Crystals that contain gallium and their computed mean nearest-neighbour distance and band gap

Below are mean nearest-neighbour distance and band gap of 9 crystals that contain gallium. They come from RPBE calculations run in SIESTA. The formula of each crystal fixes its mean atomic mass. The calculations play no part in it.

```json
[
  {"crystal": "AlGaO3 (C2/m)", "mean nearest-neighbour distance (Å)": 1.83, "band gap (eV)": 2.92, "mean atomic mass (u)": 29},
  {"crystal": "ScAlGaN3 (Imm2)", "mean nearest-neighbour distance (Å)": 2.10, "band gap (eV)": 1.67, "mean atomic mass (u)": 31},
  {"crystal": "GaAlP2 (R3m)", "mean nearest-neighbour distance (Å)": 2.40, "band gap (eV)": 1.70, "mean atomic mass (u)": 40},
  {"crystal": "Ga3SbAs2 (P3m1)", "mean nearest-neighbour distance (Å)": 2.57, "band gap (eV)": 0.00, "mean atomic mass (u)": 80},
  {"crystal": "Al2GaSb3 (P3m1)", "mean nearest-neighbour distance (Å)": 2.72, "band gap (eV)": 0.41, "mean atomic mass (u)": 81},
  {"crystal": "GaAlSb2 (P-4m2)", "mean nearest-neighbour distance (Å)": 2.73, "band gap (eV)": 0.33, "mean atomic mass (u)": 85},
  {"crystal": "Ga2Pt (antifluorite)", "mean nearest-neighbour distance (Å)": 2.63, "band gap (eV)": 0.00, "mean atomic mass (u)": 112},
  {"crystal": "Ga2Au (antifluorite)", "mean nearest-neighbour distance (Å)": 2.73, "band gap (eV)": 0.00, "mean atomic mass (u)": 112},
  {"crystal": "La2GaCd (Amm2)", "mean nearest-neighbour distance (Å)": 3.16, "band gap (eV)": 0.00, "mean atomic mass (u)": 115}
]
```

The 5 crystals that contain aluminium have a mean band gap of 1.41 eV. The others average 0.00 eV. Crystals with a higher mean atomic mass mostly have a smaller band gap. One exception involves GaAlSb2 and Ga3SbAs2. Of the two, GaAlSb2 has the higher mean atomic mass, 85 u to 80 u. Its band gap, at 0.33 eV, is larger than the 0.00 eV of Ga3SbAs2.